Calculated density and mean nearest-neighbour distance for 11 crystals of space group R-3m that contain iridium (MACE-MPA-0, MACE). Mean atomic masses were taken from the formulae and are not outputs of the runs.

| crystal | density (g/cm³) | mean atomic mass (u) | mean nearest-neighbour distance (Å) |
|---|---|---|---|
| LaIr3 | 15.7 | 179 | 2.77 |
| RhIr | 17.2 | 148 | 2.72 |
| NiIr | 16.1 | 125 | 2.60 |
| V2Ir3Ru3 | 14.5 | 123 | 2.71 |
| Co2RhIr | 13.2 | 103 | 2.62 |
| Al2Cu3Ir3 | 12.3 | 103 | 2.58 |
| Ti4FeCuIr2 | 9.9 | 87 | 2.63 |
| AlCu6Ir | 9.9 | 75 | 2.51 |
| CoPdIr2Si8 | 7.1 | 65 | 2.41 |
| CoIrSi4 | 7.1 | 61 | 2.34 |
| Ni3IrSi8 | 5.9 | 49 | 2.36 |

Range of mean nearest-neighbour distance: from 2.34 Å for CoIrSi4 up to 2.77 Å for LaIr3. Most crystals with a higher mean atomic mass have a larger mean nearest-neighbour distance too, but the trend is not strict. The trend fails for NiIr and Ti4FeCuIr2. Although the mean atomic mass of NiIr is higher (125 u, against 87 u), its mean nearest-neighbour distance is smaller, at 2.60 Å against 2.63 Å.